### Crystals of space group C2: Young's modulus, Debye temperature and density

The table covers 8 crystals of space group C2. For each one it lists the Young's modulus, Debye temperature and density, as calculated in MACE with MACE-MPA-0.

```
crystal,Young's modulus (GPa),elastic Debye temperature (K),density (g/cm³)
Ge2CO6,101,459.4,4.0
AuSnAs,35,142.6,8.2
Mg2SiSnP4,74,363.1,2.9
Li4Al3GaO8,129,627.7,2.9
CaCu2GeSe2S2,30,190.5,4.3
KInP2O7,33,272.6,2.9
Cu4PdSn,92,262.6,9.4
LuScSi2O7,182,551.9,4.8
```

A higher Young's modulus usually goes with a higher Debye temperature in this table. This is a tendency, and it has exceptions. The tendency does not hold everywhere. Take AuSnAs and CaCu2GeSe2S2: AuSnAs has the higher Young's modulus, 35 GPa against 30 GPa, but its Debye temperature of 142.6 K is lower than the 190.5 K of CaCu2GeSe2S2. The mean Debye temperature is 477.9 K for the 4 crystals that contain oxygen and 239.7 K for all the others.